For 10 crystals of space group R3m, the elastic constant C11, volume per atom and maximum zone-centre phonon frequency without LO shift were calculated with PET-OMAD-S using UPET 0.3.1. The results are tabulated below.

| crystal | C11 (GPa) | volume per atom (Å³) | max. phonon at Γ, no LO shift (cm⁻¹) |
|---|---|---|---|
| Ga4InN5 | 295.55 | 12.177 | 707.3 |
| TaVSiC | 270.49 | 12.514 | 698.9 |
| NbVSiC | 261.69 | 12.553 | 680.4 |
| AlBSbN | 249.27 | 14.375 | 838.4 |
| ScInN2 | 216.32 | 14.819 | 584.4 |
| In2B3N5 | 212.63 | 9.355 | 1219.6 |
| AlGa3P3N | 173.92 | 17.550 | 554.1 |
| AlInBiAs | 79.56 | 29.956 | 330.2 |
| GaSbAsP | 77.64 | 26.596 | 341.5 |
| CdGeSbP | 38.37 | 26.593 | 290.8 |

The highest elastic constant C11 in the table was found for Ga4InN5, at 295.55 GPa. The lowest elastic constant C11 was that of CdGeSbP, at 38.37 GPa. A higher elastic constant C11 tended to go with a smaller volume per atom in this table. Against this tendency, the volume per atom of NbVSiC (12.553 Å³) was larger than that of In2B3N5 (9.355 Å³), even though NbVSiC had the higher elastic constant C11 (261.69 GPa against 212.63 GPa). Mean elastic constant C11: 96.64 GPa for the 3 crystals that contain phosphorus, 226.50 GPa for the others.